Crystals that contain platinum: bulk modulus and Young's modulus

For this part of the report we calculated the bulk modulus and Young's modulus of 15 crystals that contain platinum using EAM in LAMMPS, and the results are collected in the table.

```
crystal       structure  bulk modulus (GPa)  Young's modulus (GPa)
CoNi8Pt3           Pmmm              208.67                    184
CoNi2Pt            P2/m              200.82                    177
Fe2Ni5Pt           Pmm2              174.57                    170
Co2NiPt          P4/mmm              197.56                    159
Co2NiPt          I4/mmm              196.00                    158
NiCu9Pt2           Cmmm              154.15                    154
Fe2Ni2PdPt3        Cmmm              205.11                    150
Ta8Ni3Pt           I4/m              167.73                    141
Fe4NiPd2Pt         C2/m              157.58                    139
Fe4Co6NiPt         Fmm2              166.47                    118
Al2Ni5Pt         I4/mmm              127.24                    110
TiAlPt4           F-43m              165.77                    106
Fe3Pt        Cu3Au type              158.97                    100
Cu6AuPt           Fm-3m              120.51                    100
Al2NiCuPt          P3m1              108.78                     96
```

Most of the time, the crystals whose bulk modulus is higher are also the ones whose Young's modulus is higher. This does not hold for Fe2Ni2PdPt3 and Fe2Ni5Pt, though: the bulk modulus of Fe2Ni2PdPt3 is higher (205.11 GPa compared with 174.57 GPa), yet its Young's modulus is lower than that of Fe2Ni5Pt (150 GPa compared with 170 GPa). The highest bulk modulus we found belongs to CoNi8Pt3, at 208.67 GPa. The lowest belongs to Al2NiCuPt, at 108.78 GPa. Keep in mind that these calculations cannot show whether every one of these crystals can be made. Some are only known on paper.